**Computed surface energy and mean nearest-neighbour distance for a set of films with (11-20) faces**

For 12 films with (11-20) faces, the surface energy and mean nearest-neighbour distance listed here were calculated with PET-OMAD-S, using UPET.

\begin{tabular}{lrrrr}
\hline
crystal & crystal structure & film & surface energy (J/m²) & mean nearest-neighbour distance (Å) \\
\hline
Al2GaN3(11-20) & P-3m1 & 8.7 Å & 2.748 & 1.96 \\
ScGaN2(11-20) & R-3m & 4.6 Å & 2.453 & 2.05 \\
SrPt2Si(11-20) & P6\_222 & 7.2 Å & 1.454 & 2.48 \\
Al3Ir(11-20) & P6\_3/mmc & 8.6 Å & 1.364 & 2.48 \\
MgZnO2(11-20) & R3m & 6.5 Å & 1.234 & 1.90 \\
AlInP2(11-20) & R3m & 4.0 Å & 0.687 & 2.35 \\
LiSbTe2(11-20) & R-3m & 6.4 Å & 0.535 & 2.95 \\
InAlSb2(11-20) & R3m & 6.8 Å & 0.506 & 2.70 \\
AuGe2SbTe5(11-20) & P3m1 & 8.5 Å & 0.377 & 2.75 \\
CdHgSeS(11-20) & R3m & 6.5 Å & 0.308 & 2.51 \\
HgSe(11-20) & wurtzite & 8.7 Å & 0.146 & 2.59 \\
ZnHgTeSe(11-20) & R3m & 4.2 Å & 0.137 & 2.49 \\
\hline
\end{tabular}

Broadly, the surface energy and the mean nearest-neighbour distance move in opposite directions, with some exceptions. Against this tendency, LiSbTe2(11-20) has a higher surface energy than ZnHgTeSe(11-20) (0.535 J/m² against 0.137 J/m²) but a larger mean nearest-neighbour distance (2.95 Å against 2.49 Å). Splitting the table, the 3 crystals that contain selenium average 0.197 J/m² in surface energy, and the rest 1.262 J/m².